## Point defects in crystals that contain silicon: distance to the site's neighbours, change in volume per atom and density of states near the Fermi level

The table lists the distance to the site's neighbours, change in volume per atom and density of states near the Fermi level of 13 point defects in crystals that contain silicon, calculated with PBEsol in VASP 6.6.1.

| crystal | crystal structure | defect | mean distance to neighbours (Å) | change in volume (%) | DOS within 0.4 eV of the Fermi level (states/eV per atom) |
|---|---|---|---|---|---|
| TiTaSi4 | P2_1/m | 12.5% Bi | 2.8810 | 11.80 | 0.5 |
| TiSi | Cmmm | 25% Hf | 2.7850 | 5.96 | 0.6 |
| TaSiGe | P3_212 | 16.7% Al | 2.7462 | 0.81 | 0.3 |
| VSiC2 | R3m | In-doped, cell of 28 atoms | 2.1942 | 2.56 | 0.4 |
| ZrCuSi2 | P4/nmm | 12.5% Hf | 2.8311 | −0.30 | 0.4 |
| SiGeSn | P3m1 | Ga-doped, cell of 24 atoms | 2.4110 | −2.24 | 0.1 |
| TiSi2 | Cmcm | 12.5% Sb | 2.8701 | 6.97 | 0.4 |
| NiPdSi | P-62m | 16.7% Ge | 2.5162 | 1.16 | 0.3 |
| WSi2 | I4/mmm | 25% Ga | 2.6473 | 2.91 | 0.3 |
| PtSi | Pnma | 12.5% Ga | 2.6437 | 0.44 | 0.2 |
| Si4C | I-4m2 | 2.5% Sb | 2.4802 | 1.23 | 0.1 |
| Si5Ge2C3 | I-4m2 | 6.67% N | 1.9334 | 0.25 | 0.2 |
| RuSi | CsCl type | 3.12% Pd | 2.5779 | 0.43 | 0.2 |

Of all entries, TiTaSi4 with 12.5% Bi has the largest distance to the site's neighbours, at 2.8810 Å, and Si5Ge2C3 with 6.67% N the smallest, at 1.9334 Å. Crystals with a higher density of states near the Fermi level tend to have a larger distance to the site's neighbours as well. In-doped VSiC2 runs against this trend: its density of states near the Fermi level is higher than that of PtSi with 12.5% Ga (0.4 states/eV per atom against 0.2 states/eV per atom), yet its distance to the site's neighbours, at 2.1942 Å, is smaller than the 2.6437 Å of PtSi with 12.5% Ga. Another exception is Si5Ge2C3 with 6.67% N. Compared with Si4C with 2.5% Sb, it has a higher density of states near the Fermi level, 0.2 states/eV per atom against 0.1 states/eV per atom, yet a distance to the site's neighbours that is smaller, 1.9334 Å against 2.4802 Å. For the 3 crystals that contain carbon, the mean distance to the site's neighbours is 2.2026 Å, compared with 2.6909 Å for all other entries.